Calculated defect formation energy and density of states near the Fermi level of platinum vacancies

This table holds the defect formation energy and density of states near the Fermi level that I calculated for 15 platinum vacancies. The calculations were done with r2SCAN in GPAW 26.7.0.

```
crystal     crystal structure                                                            defect  defect formation energy (eV)  DOS within 0.4 eV of the Fermi level (states/eV per atom)
AlPt                    P2_13                                      Pt vacancy, cell of 31 atoms                         -0.03                                                      0.234
PdPtSi2                P2_1/m                                      Pt vacancy, cell of 31 atoms                          2.30                                                      0.249
PdPt3Si3Ge                 Pm  Pt vacancy (next to 1 Ge, 2 Pd, 2 Pt and 5 Si), cell of 31 atoms                          2.21                                                      0.252
Pd2Pt2SiGe               Pmmm                                      Pt vacancy, cell of 23 atoms                          1.47                                                      0.328
LiMg2Pt               Heusler                                      Pt vacancy, cell of 31 atoms                          3.05                                                      0.338
PtSn                NiAs type                                      Pt vacancy, cell of 31 atoms                          0.29                                                      0.364
Al2Pt            antifluorite                                      Pt vacancy, cell of 23 atoms                          4.00                                                      0.367
PdPtSi                  I-4m2                                      Pt vacancy, cell of 23 atoms                          2.09                                                      0.393
Cu2Pt                  I4/mmm                                      Pt vacancy, cell of 26 atoms                          1.52                                                      0.418
TiPt3Si4                   Pm                        Pt vacancy (site 1 of 3), cell of 31 atoms                          1.96                                                      0.426
ZrPtSi2                Pmc2_1                                      Pt vacancy, cell of 31 atoms                          2.36                                                      0.452
SrPt2             cubic Laves                                      Pt vacancy, cell of 23 atoms                          2.09                                                      0.495
CuPt                     R-3m                                      Pt vacancy, cell of 31 atoms                          1.83                                                      0.498
ScTaGa2Pt2             Pmc2_1                        Pt vacancy (4-fold site), cell of 23 atoms                          2.05                                                      0.527
Pt                        fcc                                      Pt vacancy, cell of 26 atoms                          0.63                                                      1.391
```

In this table, knowing the density of states near the Fermi level of a crystal tells me little about its defect formation energy. The largest value of density of states near the Fermi level in this set, 1.391 states/eV per atom, is that of the Pt vacancy in Pt. The smallest, 0.234 states/eV per atom, is that of the Pt vacancy in AlPt. I obtain almost equal densities of states near the Fermi level for the Pt vacancy in PtSn and the Pt vacancy in Al2Pt, 0.364 states/eV per atom and 0.367 states/eV per atom, yet a defect formation energy of 0.29 eV for the Pt vacancy in PtSn and 4.00 eV for the Pt vacancy in Al2Pt.

I treat the defects as neutral and give their energies for exchange of atoms with the pure elements.